**Table of shear modulus, Poisson's ratio and minimum optical phonon frequency for crystals of space group C2/m**

The table below lists the shear modulus, Poisson's ratio and minimum optical phonon frequency of 9 crystals of space group C2/m, calculated with PET-OMAD-S+D3(BJ) in UPET.

```
crystal	shear modulus (GPa)	Poisson's ratio	min. optical phonon at Γ (cm⁻¹)
Cd3Bi2S2Cl8	13	0.3384	20.33
MgCdCl4	13	0.2756	69.21
Mg2CdCl6	14	0.2653	45.74
Zn3Bi2S2Cl8	16	0.3197	-52.34
Sb4Te3Se3	22	0.3059	39.13
Bi4Te3S3	23	0.2703	31.16
BiSbTeSe2	23	0.2887	37.71
Sc3Ga2N5	139	0.2375	132.05
Sc5AlN6	169	0.1938	187.12
```

A higher Poisson's ratio mostly goes together with a lower minimum optical phonon frequency in this table. Exceptions exist, such as Sb4Te3Se3 compared with Bi4Te3S3. The Poisson's ratio of Sb4Te3Se3 (0.3059) is higher than that of Bi4Te3S3 (0.2703), but its minimum optical phonon frequency (39.13 cm⁻¹) is higher than 31.16 cm⁻¹.

The lowest minimum optical phonon frequency is obtained for Zn3Bi2S2Cl8 (-52.34 cm⁻¹) and the highest minimum optical phonon frequency for Sc5AlN6 (187.12 cm⁻¹). A mean minimum optical phonon frequency of -0.28 cm⁻¹ is obtained for the 3 crystals that contain sulfur, compared with 85.16 cm⁻¹ for the others. Any phonon frequency shown with a minus sign is imaginary. Its presence means that the structure cannot be regarded as stable in this form.